Listed below are 11 crystals that contain thallium with their density, density of states near the Fermi level and mean nearest-neighbour distance, calculated in VASP at the PBE level.

```
crystal     structure  density (g/cm³)  DOS within 0.2 eV of the Fermi level (states/eV per atom)  mean nearest-neighbour distance (Å)
LiTlSnSb2       P-4m2             5.34                                                       0.30                                2.999
TlPt5Pb        P4/mmm            17.38                                                       0.45                                2.838
Na4Tl3Cu        P-4m2             6.30                                                       0.39                                3.155
AlTlSeS        P4/mmm             6.13                                                       0.43                                2.797
NbTlGeC           R3m             7.30                                                       0.41                                2.448
GaTlSeS        P4/mmm             6.80                                                       0.44                                2.812
MgTl2C2         P-3m1             8.67                                                       0.36                                2.390
InTlSeS        P4/mmm             6.99                                                       0.50                                2.925
TlHF2          P4/mmm             5.35                                                       0.09                                2.058
AlTlNi6N2      P4/mmm             8.92                                                       0.64                                2.073
Cs2TlAuBr6      Fm-3m             5.22                                                       0.34                                3.000
```

Crystals with a higher density of states near the Fermi level tend to have a higher density. AlTlSeS and MgTl2C2 depart from this tendency. The density of states near the Fermi level of AlTlSeS is higher (0.43 states/eV per atom against 0.36 states/eV per atom), but its density is lower (6.13 g/cm³ against 8.67 g/cm³). The density of states near the Fermi level is highest for AlTlNi6N2, at 0.64 states/eV per atom, and lowest for TlHF2, at 0.09 states/eV per atom. Measured volumes are usually slightly smaller than those from PBE, so the calculated densities are slightly low.